Transverse speed of sound and mean nearest-neighbour distance in a set of crystals of space group P4/mmm

The table below lists the transverse speed of sound and mean nearest-neighbour distance of 13 crystals of space group P4/mmm, all of which were calculated with PBEsol in VASP.

| crystal | transverse speed of sound (km/s) | mean nearest-neighbour distance (Å) |
|---|---|---|
| NbAlC2 | 5.26 | 2.1777 |
| ZrNbC2 | 5.21 | 2.2699 |
| RbZn4As3 | 1.91 | 2.6440 |
| TiZnIr2 | 2.48 | 2.6324 |
| Sc2CuAg | 2.45 | 2.8632 |
| TaCu2Ir | 1.96 | 2.6237 |
| NbCu | 2.56 | 2.7384 |
| SrPb | 1.65 | 3.5374 |
| Mg2AsH | 3.57 | 2.2759 |
| CaSnSe2 | 2.41 | 2.9589 |
| Ti2NiW | 2.49 | 2.6449 |
| CsNaI2 | 1.21 | 3.6075 |
| Sc2BiSb | 2.23 | 2.9379 |

Of all the crystals in the table, CsNaI2 has the largest mean nearest-neighbour distance at 3.6075 Å, while NbAlC2 has the smallest mean nearest-neighbour distance at 2.1777 Å. In most cases, the crystals with a higher transverse speed of sound are the ones whose mean nearest-neighbour distance is smaller, so the two properties tend to change in opposite directions. NbCu does not follow this trend, however: its transverse speed of sound is higher than that of TaCu2Ir (2.56 km/s against 1.96 km/s), yet its mean nearest-neighbour distance, 2.7384 Å, is larger than the 2.6237 Å of TaCu2Ir.